### Mean nearest-neighbour distance and effective electron mass of single layers

For 6 single layers, the mean nearest-neighbour distance and effective electron mass were calculated with r2SCAN, using GPAW. The results are gathered in the table below.

```
crystal    mean nearest-neighbour distance (Å)  electron mass (mₑ)
BiSbTe2Se                                 2.98                0.11
Pb2SeS                                    2.72                0.16
CdCl2                                     2.65                0.47
In3Se2S                                   2.60                0.22
GaTe                                      2.55                0.27
Al4TeSeS2                                 2.38                0.44
```

There is a tendency in the table for the effective electron mass to be smaller where the mean nearest-neighbour distance is larger. An exception is CdCl2. Its mean nearest-neighbour distance (2.65 Å) is larger than that of GaTe (2.55 Å), while its effective electron mass (0.47 mₑ) is larger than that of GaTe (0.27 mₑ). Of all the crystals listed, CdCl2 has the largest effective electron mass, at 0.47 mₑ. The smallest effective electron mass belongs to BiSbTe2Se, at 0.11 mₑ.